### Calculated transverse speed of sound, shear modulus and minimum optical phonon frequency of crystals that contain iridium

Collected here are the transverse speed of sound, shear modulus and minimum optical phonon frequency of 7 crystals that contain iridium. None of the values is taken from experiment, since each was obtained in a PET-OMat-S calculation with UPET.

| crystal | transverse speed of sound (km/s) | shear modulus (GPa) | min. optical phonon at Γ (cm⁻¹) |
|---|---|---|---|
| Sr3Ir2S7 (C2/m) | 1.66 | 15.1 | -146.9 |
| Pd3Pt2IrSi3 (Pm) | 2.06 | 52.6 | 46.0 |
| Ni2Ir3Si10 (I4/mmm) | 2.27 | 37.9 | 57.6 |
| Cu5Ir3 (Cmm2) | 2.19 | 68.0 | 59.5 |
| Cu3Ir (C2/m) | 2.13 | 56.7 | 93.0 |
| TiIrSi2 (P2_1/m) | 2.49 | 53.0 | 98.9 |
| Pd3Ir (C2/c) | 2.24 | 70.8 | 99.3 |

The minimum optical phonon frequency of Pd3Ir, 99.3 cm⁻¹, is the highest in the set, whereas that of Sr3Ir2S7, -146.9 cm⁻¹, is the lowest. The shear modulus and the minimum optical phonon frequency broadly rise together: crystals whose shear modulus is higher usually also have a higher minimum optical phonon frequency. Not all crystals follow the trend, as Cu5Ir3 and TiIrSi2 show. The shear modulus is higher for Cu5Ir3 (68.0 GPa versus 53.0 GPa), but the minimum optical phonon frequency of Cu5Ir3, 59.5 cm⁻¹, is lower than that of TiIrSi2, 98.9 cm⁻¹. As recorded in the phonon table that follows, imaginary frequencies are written as negative values. Whenever one appears, the structure cannot be regarded as stable in its present form.